Table of transverse speed of sound, shear modulus, c-axis product of resistivity and mean free path and Drude plasma energy for crystals that contain titanium

The table lists the transverse speed of sound, shear modulus, c-axis product of resistivity and mean free path and Drude plasma energy of 6 crystals that contain titanium. All values were calculated with PBEsol in Quantum ESPRESSO 7.5.

```
crystal  structure  transverse speed of sound (km/s)  shear modulus (GPa)  c-axis product of resistivity and mean free path (×10⁻¹⁶ Ω m²)  Drude plasma energy (eV)
TiNbC2      P4/mmm                             5.686               210.90                                                           9.277                       5.9
TiWN          P3m1                             3.538               142.85                                                           9.436                       5.4
HfTiCN      P4/mmm                             4.582               199.27                                                           9.640                       6.0
Ti2AsC        R-3m                             2.791                45.06                                                          14.820                       4.4
TiB2        P6/mmm                             7.670               270.29                                                          26.430                       3.6
TiWC          P3m1                             3.386               125.81                                                          35.707                       1.7
```

Of all crystals here, TiB2 has the highest shear modulus, with 270.29 GPa. At the other end is Ti2AsC, with 45.06 GPa. The transverse speed of sound and the shear modulus put the crystals in the same order. This holds for every crystal in the table.